### Computed density of states near the Fermi level, change in volume per atom and substitution energy for cadmium-doped crystals that contain silicon

For 9 cadmium-doped crystals that contain silicon, the density of states near the Fermi level, change in volume per atom and substitution energy were calculated with r2SCAN using the unnamed plane-wave code and are given below.

```
crystal,crystal structure,defect,DOS within 0.4 eV of the Fermi level (states/eV per atom),change in volume (%),substitution energy (eV)
Al7Si,P4/mmm,"Cd-doped, cell of 64 atoms",0.377,0.885,0.1
PtSi,Pnma,"Cd-doped, cell of 32 atoms",0.221,1.376,0.2
Sc2AlSi2,P4/mbm,"Cd-doped, cell of 30 atoms",0.333,1.130,0.4
SrAuSi3,I4mm,"Cd-doped, +0.75% biaxial strain in the (001) plane, cell of 45 atoms",0.226,0.502,1.4
CaSi2,R-3m,"Cd-doped, cell of 24 atoms",0.171,-0.687,2.3
Pd2Si,Pnma,"Cd-doped, cell of 24 atoms",0.227,2.206,2.6
AlCo2Si2,P-3m1,"Cd-doped, cell of 45 atoms",0.353,1.435,2.6
TiSi,Pnma,"Cd-doped, cell of 32 atoms",0.446,2.159,2.7
WSi2,I4/mmm,"Cd-doped, cell of 27 atoms",0.233,2.300,2.9
```

Among these crystals, the substitution energy of Cd-doped WSi2 is highest, at 2.9 eV. That of Cd-doped Al7Si is lowest, at 0.1 eV. In most cases, the change in volume per atom is larger where the substitution energy is higher. Cd-doped CaSi2 departs from this trend: its substitution energy of 2.3 eV exceeds the 0.2 eV of Cd-doped PtSi, yet its change in volume per atom of -0.687 % is smaller than the 1.376 % of Cd-doped PtSi.

Each defect is neutral. The reference for exchanged atoms is the corresponding pure element.